### Computed defect formation energy and outward shift of the neighbours for point defects in crystals that contain rhenium

What follows is a set of 15 point defects in crystals that contain rhenium, with the defect formation energy and outward shift of the neighbours of each worked out by calculation with PET-OMAD-S in UPET.

\begin{tabular}{lrrrr}
\hline
crystal & crystal structure & defect & defect formation energy (eV) & mean outward shift of neighbours (Å) \\
\hline
NbReSi & P-62m & Si vacancy (6-fold site), cell of 26 atoms & 1.92 & -0.1 \\
Re2C & P6\_3/mmc & C vacancy, cell of 23 atoms & 1.66 & 0.0 \\
Na2Re2AsP & P4mm & Re vacancy, +3\% biaxial strain in the (001) plane, cell of 23 atoms & 0.09 & 0.0 \\
ReW3 & Pm-3n & Re-on-W antisite, cell of 32 atoms & 0.13 & 0.0 \\
HfReSi & P-62m & Hf vacancy, cell of 26 atoms & 4.65 & -0.1 \\
AlRe2B2 & Cmmm & Al vacancy, cell of 24 atoms & 1.30 & 0.0 \\
Ru3Re & P6\_3/mmc & Ru vacancy, cell of 23 atoms & 3.12 & 0.0 \\
Re3MoTe4S4 & R3m & Mo-on-Te antisite (next to 3 Re), cell of 48 atoms & 3.28 & 0.0 \\
ReMo3 & P4/mmm & Mo vacancy (next to 8 Mo), cell of 31 atoms & 2.36 & 0.0 \\
Re3As2S3 & P-62m & As-on-Re antisite, cell of 24 atoms & 0.09 & 0.1 \\
TaReTe2S2 & Imm2 & S vacancy (next to 2 Re and 1 Ta), cell of 23 atoms & 3.30 & 0.0 \\
ReWO6 & P4/mmm & W vacancy, cell of 31 atoms & 14.90 & 0.1 \\
Re7B3 & P6\_3mc & B vacancy, cell of 39 atoms & 1.32 & -0.1 \\
NbReSi4 & C2/m & Nb vacancy, cell of 35 atoms & 3.76 & -0.1 \\
Re & hcp & Re vacancy, cell of 47 atoms & 3.44 & 0.0 \\
\hline
\end{tabular}

The outward shift of the neighbours and the defect formation energy show no clear relation to each other here.

All defects considered are neutral. Their energies are given for atoms swapped with the pure elements.